We look at 17 crystals of space group Cmm2. Their volume per atom, density and formation energy were calculated with PBE. The code was CP2K 2026.2.

| crystal | volume per atom (Å³) | density (g/cm³) | formation energy (eV/atom) |
|---|---|---|---|
| Ta3NbWMo3 | 16.927 | 13.58 | -0.0868 |
| Ti2Ta2CN | 13.253 | 10.10 | -0.9134 |
| Al5Cu4Ir3 | 14.043 | 9.52 | -0.1338 |
| Ta3Ge2PbC2 | 20.357 | 9.37 | 0.4663 |
| ZrCo5IrGe6 | 13.926 | 9.30 | -0.2293 |
| ZrCo5PtGe6 | 14.064 | 9.23 | -0.2351 |
| Ta2Si2Ge3C | 16.646 | 8.08 | 0.2297 |
| SiGePb2O8 | 11.798 | 7.54 | -1.2798 |
| TaNbMo2O8 | 11.601 | 7.08 | -2.2351 |
| Si3Ge2PbC2 | 17.473 | 5.47 | 0.4650 |
| WMoO6 | 14.383 | 5.42 | -2.0740 |
| CrWO6 | 13.520 | 5.09 | -1.8141 |
| ZrSi2GeO8 | 9.779 | 4.92 | -2.3572 |
| Al2In2Sb3As | 31.622 | 4.75 | -0.1872 |
| Ga2In2SbP3 | 26.050 | 4.65 | -0.2461 |
| Si5Sn2Pb | 26.243 | 4.63 | 0.2478 |
| Si5Sn2C | 20.920 | 3.87 | 0.3827 |

Al2In2Sb3As has the largest volume per atom, at 31.622 Å³. ZrSi2GeO8 has the smallest, at 9.779 Å³. Crystals with a larger volume per atom mostly have a higher formation energy as well.

The tendency does not hold for Al2In2Sb3As and Si3Ge2PbC2. The volume per atom is 31.622 Å³ for Al2In2Sb3As and 17.473 Å³ for Si3Ge2PbC2. The formation energy is -0.1872 eV/atom for Al2In2Sb3As and 0.4650 eV/atom for Si3Ge2PbC2, so lower for Al2In2Sb3As. For the 5 crystals that contain oxygen, the mean volume per atom comes to 12.216 Å³. For all other crystals, it comes to 19.294 Å³.